## Crystals of space group Pm: effective hole mass, mean nearest-neighbour distance and formation energy

Please find below the effective hole mass, mean nearest-neighbour distance and formation energy of 9 crystals of space group Pm, which I calculated with LDA in SIESTA 5.4.2.

| crystal | hole mass (mₑ) | mean nearest-neighbour distance (Å) | formation energy (eV/atom) |
|---|---|---|---|
| Mg2Zn4Ga3InO12 | 0.909 | 1.938 | -2.17 |
| K8SiSn3O12 | 3.415 | 2.128 | -2.07 |
| Sc4AlInN6 | 0.629 | 2.171 | -1.98 |
| MgZnCd2S4 | 0.450 | 2.382 | -1.00 |
| AlGa3In4N8 | 0.316 | 1.980 | -0.69 |
| Mo4Te5S3 | 1.784 | 2.523 | -0.54 |
| Zn5HgSe6 | 0.189 | 2.453 | -0.49 |
| Ge3SnSe3S | 0.287 | 2.561 | -0.34 |
| AlGa6InAs8 | 0.080 | 2.446 | -0.33 |

There is a general tendency for the mean nearest-neighbour distance to be larger where the formation energy is higher. This does not hold for AlGa3In4N8 and Sc4AlInN6. The formation energy of AlGa3In4N8 is higher, at -0.69 eV/atom against -1.98 eV/atom, but its mean nearest-neighbour distance is smaller, at 1.980 Å against 2.171 Å. Of the crystals in the table, Ge3SnSe3S has the largest mean nearest-neighbour distance, at 2.561 Å, and Mg2Zn4Ga3InO12 has the smallest mean nearest-neighbour distance, at 1.938 Å.